Here we collect 8 elemental crystals and list their Young's modulus, Poisson's ratio and minimum optical phonon frequency. All values were calculated with Tersoff, using LAMMPS 22 Jul 2025.

| crystal | structure | Young's modulus (GPa) | Poisson's ratio | min. optical phonon at Γ (cm⁻¹) |
|---|---|---|---|---|
| Ge | P4_32_12 | 54 | 0.229 | 53.02 |
| Ge | Cmcm | 83 | 0.280 | 28.32 |
| Si | Cmcm | 95 | 0.310 | 60.57 |
| Ge | Ia-3 | 96 | 0.278 | 112.55 |
| Si | I4/mmm | 102 | 0.309 | 227.70 |
| Ge | I4/mmm | 105 | 0.245 | 155.28 |
| Si | R-3 | 105 | 0.308 | 142.50 |
| Si | Ia-3 | 109 | 0.310 | 178.42 |

Of all the crystals listed, Si (I4/mmm) has the highest minimum optical phonon frequency (227.70 cm⁻¹) and Ge (Cmcm) the lowest (28.32 cm⁻¹). You will see that minimum optical phonon frequency and Young's modulus tend to rise together: where the minimum optical phonon frequency is higher, the Young's modulus is mostly higher as well.

The tendency does not hold everywhere. Take Si (I4/mmm) and Ge (I4/mmm): Si (I4/mmm) has the higher minimum optical phonon frequency, 227.70 cm⁻¹ against 155.28 cm⁻¹, but its Young's modulus of 102 GPa is lower than the 105 GPa of Ge (I4/mmm). If we split the table, the 4 crystals that contain silicon average 152.30 cm⁻¹ in minimum optical phonon frequency, and the rest average 87.29 cm⁻¹.